## Calculated lattice parameter c and lattice parameter b of crystals of space group P2_1/m that contain nickel

This table holds 9 crystals of space group P2_1/m that contain nickel. Each row gives the lattice parameter c and lattice parameter b, calculated with PBE in GPAW.

```
crystal   c (Å)   b (Å)
Ni2SiGe    5.76  3.4033
NiRuSiGe   6.47  3.1362
NiPdSi2    5.94  3.4100
NiIrSiGe   6.08  3.5353
ZrHfNiP    7.44  3.6194
NiPdGe2    6.09  3.5254
ZnAl2Ni    6.32  2.8992
Al2Ni      6.58  2.8054
NiPtSiGe   6.09  3.5728
```

The lattice parameter c ranges from 5.76 Å for Ni2SiGe to 7.44 Å for ZrHfNiP. We find no clear link between the lattice parameter b and the lattice parameter c in these crystals. The mean lattice parameter c is 6.07 Å for the 5 crystals that contain silicon and 6.61 Å for all others.